**Volume per atom, Debye temperature and elastic constant C11 of crystals that contain nitrogen**

We calculated the volume per atom, Debye temperature and elastic constant C11 of 19 crystals that contain nitrogen with PBEsol, using VASP 6.6.1, and list them in the table.

| crystal | structure | volume per atom (Å³) | elastic Debye temperature (K) | C11 (GPa) |
|---|---|---|---|---|
| BaSrIN | R3m | 28.5 | 220.42 | 73 |
| In3SbPN | P3m1 | 24.4 | 224.74 | 92 |
| InBAsN | P3m1 | 14.8 | 443.61 | 224 |
| AlSnBrN2 | I-4m2 | 15.5 | 451.21 | 182 |
| LaMgNO | P4/mmm | 15.1 | 490.09 | 187 |
| V2InN | P6_3/mmc | 12.8 | 496.25 | 282 |
| TiZnN2 | I-42d | 11.8 | 501.92 | 218 |
| Ti2N2O | I4/mmm | 14.0 | 509.31 | 220 |
| Zr4AlSiN2 | P-6m2 | 15.6 | 534.94 | 270 |
| Nb6CN2 | P-31m | 13.4 | 552.23 | 437 |
| HfTaCN | P4/mmm | 11.2 | 553.71 | 586 |
| ScIn2N3 | P-3m1 | 12.1 | 561.40 | 364 |
| Ta2NbN3 | P-6 | 11.2 | 579.52 | 541 |
| YScInN3 | P3m1 | 12.7 | 579.81 | 357 |
| Ti2N | P-31m | 11.9 | 659.95 | 378 |
| WMo3N4 | P-3m1 | 9.8 | 702.46 | 659 |
| Sc2GaN3 | P-3m1 | 10.6 | 709.88 | 421 |
| Ti2N | rutile | 12.0 | 721.58 | 321 |
| AlN | rock salt | 8.3 | 1207.82 | 456 |

The elastic constant C11 and the volume per atom largely run against each other: a higher elastic constant C11 usually comes with a smaller volume per atom. One exception is Nb6CN2, which has a higher elastic constant C11 than TiZnN2 (437 GPa against 218 GPa) but a larger volume per atom (13.4 Å³ against 11.8 Å³). The highest elastic constant C11 belongs to WMo3N4 (659 GPa) and the lowest to BaSrIN (73 GPa).